The refractive index and minimum direct gap given here for 7 crystals with the zinc-blende structure were calculated, with HLE16 as the method and VASP 6.6.1 as the code. Before these calculations, the structures had been relaxed with r2SCAN.

| crystal | long-wavelength refractive index | minimum direct gap (eV) |
|---|---|---|
| ZnTe | 2.52 | 2.12 |
| GaP | 2.88 | 2.33 |
| ZnSe | 2.26 | 2.62 |
| BeTe | 2.50 | 4.05 |
| BeSe | 2.25 | 5.04 |
| BeS | 2.12 | 6.56 |
| BeO | 1.68 | 8.76 |

At the top of the range in refractive index sits GaP with 2.88, and at the bottom BeO with 1.68. As a rule, the refractive index tends to be lower where the minimum direct gap is larger. Against the tendency, the refractive index of GaP is higher than that of ZnTe (2.88 against 2.52), even though GaP has the larger minimum direct gap (2.33 eV against 2.12 eV). The mean refractive index is 2.14 among the 4 crystals that contain beryllium and 2.55 among all others. Down one group (BeO 1.68, BeS 2.12, BeSe 2.25, BeTe 2.50), the refractive index increases without exception.